This table collects calculated values for 11 crystals that contain tin. The properties shown are formation energy, volume per atom and lattice thermal conductivity at 300 K, and every value comes from PET-MAD-S 1.6 calculations in UPET.

```
crystal      structure  formation energy (eV/atom)  volume per atom (Å³)  lattice thermal conductivity at 300 K (W/(m K))
MgSnAsP     I2_12_12_1                     -0.4040                  26.5                                            12.64
PtSnSe4           Imma                     -0.4346                  25.8                                             7.23
Si2Sn         I4_1/amd                      0.1444                  24.6                                            43.84
ZnSnAsP     I2_12_12_1                     -0.2679                  23.9                                            22.62
Cu2ZnSnSe4         I-4                     -0.4782                  23.2                                             5.51
PtSnS4            Imma                     -0.5088                  22.4                                            13.12
Si5Sn             P3m1                      0.1083                  22.4                                            43.74
Cu2HgSnS4        I-42m                     -0.4094                  21.3                                             1.83
Cu2ZnSnS4        I-42m                     -0.6020                  19.9                                             7.64
TiSnC2           P-4m2                      0.2301                  14.6                                            68.53
Ge2SnN4            R3m                      0.0328                  11.0                                            22.02
```

As a rule, crystals with a higher lattice thermal conductivity at 300 K also have a higher formation energy, though the rule does not hold in every case. We can see an exception when we compare PtSnS4 with Cu2HgSnS4. PtSnS4 has the higher lattice thermal conductivity at 300 K (13.12 W/(m K) against 1.83 W/(m K)), and yet its formation energy of -0.5088 eV/atom is lower than the -0.4094 eV/atom of Cu2HgSnS4. Likewise, Cu2ZnSnS4 and Cu2ZnSnSe4 do not fit the tendency. The lattice thermal conductivity at 300 K of Cu2ZnSnS4 (7.64 W/(m K)) is higher than that of Cu2ZnSnSe4 (5.51 W/(m K)), while the formation energy of Cu2ZnSnS4 (-0.6020 eV/atom) is lower than the formation energy of Cu2ZnSnSe4 (-0.4782 eV/atom). The 3 crystals that contain copper have a mean lattice thermal conductivity at 300 K of 4.99 W/(m K), while the rest have a mean of 29.22 W/(m K). The lattice thermal conductivity at 300 K spans a range from 1.83 W/(m K) for Cu2HgSnS4 up to 68.53 W/(m K) for TiSnC2. These are the lowest and highest values in the table.